## Crystals of space group Pm: volume per atom, bulk modulus and shear modulus

Below are 11 crystals of space group Pm. For each, volume per atom, bulk modulus and shear modulus were calculated with SevenNet-l3i5, using SevenNet 0.13.0.

| crystal | volume per atom (Å³) | bulk modulus (GPa) | shear modulus (GPa) |
|---|---|---|---|
| ZnAl6SnN8 | 11.42 | 178.0 | 95.36 |
| Hf4W2C3N3 | 11.54 | 271.3 | 65.16 |
| Co3PdSi3Ge | 12.93 | 158.8 | 47.36 |
| Co2Ni2SiGe3 | 13.04 | 160.7 | 40.63 |
| Co2CuAg2Ir7 | 14.13 | 186.8 | 53.36 |
| Pd2PtRuSi4 | 14.78 | 170.8 | 45.27 |
| PdIr3Si2Ge2 | 15.24 | 153.1 | 39.86 |
| GeSn5N8 | 16.52 | 75.2 | 34.80 |
| Zn2Cd2Se3S | 25.88 | 51.4 | 16.58 |
| Zn2Hg2Se3S | 26.21 | 50.2 | 16.27 |
| Ga4In4SbAs6P | 27.09 | 50.1 | 24.59 |

A higher shear modulus mostly goes with a smaller volume per atom. Co2CuAg2Ir7 and Co3PdSi3Ge break the trend. The shear modulus is higher for Co2CuAg2Ir7 (53.36 GPa) than for Co3PdSi3Ge (47.36 GPa). The volume per atom is larger for Co2CuAg2Ir7 (14.13 Å³) than for Co3PdSi3Ge (12.93 Å³).